Calculated effective electron mass and band gap of crystals of space group R-3

Using VASP 6.6.1, we computed the effective electron mass and band gap of 7 crystals of space group R-3 at the optB88-vdW level. The results are listed in the table. Structural relaxation had been carried out separately with PBEsol before the properties were computed. The column for the mean atomic mass contains values derived from the chemical formulae, not from the calculations.

| crystal | electron mass (mₑ) | mean atomic mass (u) | band gap (eV) |
|---|---|---|---|
| CdSnO3 | 0.176 | 56 | 1.194 |
| ZnSnO3 | 0.197 | 46 | 1.538 |
| MgSnO3 | 0.303 | 38 | 2.846 |
| ScGa3O6 | 0.353 | 35 | 3.546 |
| CaSnO3 | 0.386 | 41 | 3.158 |
| HfCdB2O6 | 0.599 | 41 | 4.071 |
| BaZrB2O6 | 1.354 | 35 | 4.429 |

The effective electron mass and the band gap are positively correlated: where the effective electron mass is larger, the band gap is usually larger too. For CaSnO3 and ScGa3O6 the trend is reversed: CaSnO3 has the larger effective electron mass of the two (0.386 mₑ against 0.353 mₑ), while its band gap is smaller (3.158 eV against 3.546 eV). The largest effective electron mass in the table belongs to BaZrB2O6 (1.354 mₑ) and the smallest effective electron mass to CdSnO3 (0.176 mₑ). Averaged over the 4 crystals that contain tin, the effective electron mass is 0.266 mₑ, against 0.769 mₑ for the others.